For 16 crystals that contain germanium, Young's modulus and Debye temperature were calculated with MACE-MPA-0+D3(BJ), using MACE. The table gives the results.

```
crystal              Young's modulus (GPa)  elastic Debye temperature (K)
Cs2GeI6 (Fm-3m)                      10.00                          83.93
Ge2SnS5O (P1)                        37.54                         236.80
Ge2SnS4O2 (P1)                       38.29                         240.52
Si3Ge6SnPb2 (P31m)                   68.78                         242.41
Zr3TiNi4Ge4 (P-43m)                 196.82                         425.68
ZrTiNi2Ge2 (P-4m2)                  195.32                         432.98
Sr3HfGeO7 (I4mm)                    210.04                         502.83
SiGe3N4O2 (P1)                      149.50                         532.91
HfGeO4 (Pmn2_1)                     263.69                         536.98
HfGeO4 (Cmmm)                       269.37                         543.83
ScNbGe2O8 (I-4m2)                   193.27                         565.40
Zr3GeO8 (Cmmm)                      221.66                         574.37
Mg2SiGeO6 (Cm)                      154.28                         580.56
Al2GeO5 (Pnma)                      199.36                         668.90
SiGe3C4 (P-43m)                     287.32                         687.31
Si2GeSnO8 (Immm)                    357.22                         794.57
```

As a rule, where the Debye temperature is higher, the Young's modulus is higher too. Against the trend, Mg2SiGeO6 has a higher Debye temperature than Sr3HfGeO7, 580.56 K against 502.83 K, and a Young's modulus that is lower, 154.28 GPa against 210.04 GPa.